Table of effective electron mass and mean nearest-neighbour distance for crystals that contain antimony

Calculations with r2SCAN in GPAW 26.7.0 supplied the effective electron mass and mean nearest-neighbour distance shown below for 7 crystals that contain antimony.

<table>
<tr><th>crystal</th><th>structure</th><th>electron mass (mₑ)</th><th>mean nearest-neighbour distance (Å)</th></tr>
<tr><td>Al2Ga3InSb6</td><td>P3m1</td><td>0.04</td><td>2.6749</td></tr>
<tr><td>AlIn2SbAs2</td><td>Imm2</td><td>0.05</td><td>2.6027</td></tr>
<tr><td>AlGa2Sb2As</td><td>Imm2</td><td>0.06</td><td>2.5704</td></tr>
<tr><td>Al2SbAs</td><td>R3m</td><td>0.13</td><td>2.5199</td></tr>
<tr><td>NaSbF6</td><td>R-3</td><td>0.84</td><td>1.9369</td></tr>
<tr><td>CuSbF4</td><td>R-3m</td><td>1.15</td><td>2.2252</td></tr>
<tr><td>TiCoSb</td><td>half-Heusler</td><td>2.02</td><td>2.5338</td></tr>
</table>

At one end of the range stands TiCoSb, with an effective electron mass of 2.02 mₑ. At the other stands Al2Ga3InSb6, with 0.04 mₑ. On the whole, the mean nearest-neighbour distance is smaller where the effective electron mass is larger. One exception is TiCoSb: its effective electron mass of 2.02 mₑ is larger than the 0.84 mₑ of NaSbF6, but its mean nearest-neighbour distance, 2.5338 Å, is larger than that of NaSbF6, 1.9369 Å. Among the entries, 4 crystals contain aluminium. Their mean effective electron mass is 0.07 mₑ, while that of the others is 1.34 mₑ.